### Calculated effective hole mass and band gap of crystals that contain germanium

Below are 7 crystals that contain germanium with their effective hole mass and band gap, as calculated using VASP 6.6.1 with RPBE. Before these calculations, all structures were relaxed using PBE. With RPBE, calculated band gaps tend to come out smaller than measured values. These results say nothing about whether each crystal can be made. Several of the candidates exist only on paper.

| crystal | hole mass (mₑ) | band gap (eV) |
|---|---|---|
| ZrHfSiGeO8 (I-4m2) | 2.92 | 4.66 |
| ZrHfGe2O8 (I-4m2) | 2.50 | 4.06 |
| Mg4Ti2SiGeO12 (R3) | 1.63 | 3.27 |
| SiGe5N8 (R-3m) | 0.79 | 2.11 |
| Mg2ZnGeO4 (P2/m) | 1.30 | 1.68 |
| Cd4SiGeSn2O12 (R-3) | 2.18 | 0.96 |
| Li2Be2GeS (P4mm) | 0.47 | 0.49 |

Where effective hole mass is larger, band gap is usually larger too. Against the tendency, Cd4SiGeSn2O12 shows a larger effective hole mass than SiGe5N8 (2.18 mₑ vs. 0.79 mₑ), while its band gap is smaller (0.96 eV vs. 2.11 eV). At the top of the effective hole mass range sits ZrHfSiGeO8 with 2.92 mₑ. At the bottom is Li2Be2GeS with 0.47 mₑ.